# Crystals of space group P3m1 that contain nitrogen: formation energy, density and mean nearest-neighbour distance

This table contains 6 crystals of space group P3m1 that contain nitrogen and their formation energy, density and mean nearest-neighbour distance, each calculated with PBE in the unnamed plane-wave code.

\begin{tabular}{lrrr}
\hline
crystal & formation energy (eV/atom) & density (g/cm³) & mean nearest-neighbour distance (Å) \\
\hline
TaWMo2CN3 & -0.419 & 12.142 & 2.171 \\
HfCrCN & -0.384 & 10.319 & 2.132 \\
ZrTi2Mo3N6 & -0.886 & 7.541 & 2.149 \\
AlGaSbN & -0.058 & 5.120 & 2.125 \\
AlGa2N3 & -0.737 & 5.064 & 1.934 \\
AlGaAs2N4 & 0.074 & 4.159 & 1.934 \\
\hline
\end{tabular}

The highest density in the table belongs to TaWMo2CN3, at 12.142 g/cm³. The lowest density belongs to AlGaAs2N4, at 4.159 g/cm³. Crystals with a higher density tend to have a larger mean nearest-neighbour distance. The tendency does not hold for HfCrCN and ZrTi2Mo3N6. The density of HfCrCN is higher, 10.319 g/cm³ against 7.541 g/cm³, but its mean nearest-neighbour distance, 2.132 Å, is smaller than that of ZrTi2Mo3N6, 2.149 Å.